**Calculated formation energy and lattice parameter a for crystals of space group P4/nmm that contain tellurium**

The table below lists the formation energy and lattice parameter a of 9 crystals of space group P4/nmm that contain tellurium, all of which I calculated with PET-OMat-S in UPET.

| crystal | formation energy (eV/atom) | a (Å) |
|---|---|---|
| SmPTe | -1.07 | 4.041 |
| GeTe | -0.08 | 4.243 |
| SmSbTe | -1.15 | 4.329 |
| ThInTe | -0.81 | 4.356 |
| NaCuTe | -0.49 | 4.398 |
| LaSbTe | -1.29 | 4.420 |
| ThSbTe | -1.05 | 4.452 |
| KCuTe | -0.52 | 4.614 |
| KLiTe | -1.09 | 4.851 |

Between formation energy and lattice parameter a there is no evident link in these data. A near match in formation energy (-1.07 eV/atom for SmPTe, -1.09 eV/atom for KLiTe) does not bring a match in lattice parameter a, which is 4.041 Å and 4.851 Å respectively.